### A table of minimum direct gaps for crystals that contain hydrogen

Below you will find 7 crystals that contain hydrogen. Their minimum direct gaps were calculated with RS-DDH, and VASP 6.6.1 was the program used. For the geometry, the structures were taken as relaxed earlier with r2SCAN+D3(BJ). Keep in mind that the mean atomic mass needs no calculation of this kind, since the formula already fixes it.

```
crystal  structure  mean atomic mass (u)  minimum direct gap (eV)
H8SeC13       P2/c                    11                     4.00
H8C9S       P2_1/c                     8                     4.71
H8C13S        P2/c                     9                     4.12
H8C13O        P2/c                     8                     4.26
H8SeC9      P2_1/c                    11                     4.51
H8C9O       P2_1/c                     7                     4.81
TeH8C13       P2/c                    13                     3.80
```

- Among these crystals, H8C9O has the largest minimum direct gap (4.81 eV). The smallest value, 3.80 eV, is found for TeH8C13.
- Next, compare minimum direct gap and mean atomic mass. In this table, a larger minimum direct gap usually goes along with a lower mean atomic mass.
- Looking closely, H8SeC9 and H8C13S do not fit the pattern. The minimum direct gap is 4.51 eV for H8SeC9 and 4.12 eV for H8C13S, while the mean atomic mass is 11 u for H8SeC9 and 9 u for H8C13S, so the mean atomic mass of H8SeC9 is higher.